## Calculated bulk modulus, density and Young's modulus of crystals that contain hafnium

Listed below are bulk modulus, density and Young's modulus of 8 crystals that contain hafnium. Every value was calculated with PET-OMAD-S using UPET.

```
crystal       structure  bulk modulus (GPa)  density (g/cm³)  Young's modulus (GPa)
Zr2HfTiSi3Ge         Pm               135.8             7.01                    212
ZrHf2TiSi4           Pm               143.6             7.72                    223
ZrHfTi2Si4           Pm               142.9             6.27                    227
HfWO4               P-1               240.6            10.94                    264
HfTiWSi6             P2               161.2             7.50                    277
HfMo2Si6           C222               176.0             7.09                    292
ZrHfTi2MoN5          Cm               260.3             8.48                    306
Hf3TiB8          P6/mmm               228.7             9.82                    488
```

The bulk modulus and the density tend to rise together: a crystal whose bulk modulus is higher usually has a higher density. HfMo2Si6 runs against this: its bulk modulus is higher than that of ZrHf2TiSi4 (176.0 GPa against 143.6 GPa), yet its density, 7.09 g/cm³, is lower than the 7.72 g/cm³ of ZrHf2TiSi4. The 5 crystals that contain silicon have a mean density of 7.12 g/cm³, the others one of 9.75 g/cm³.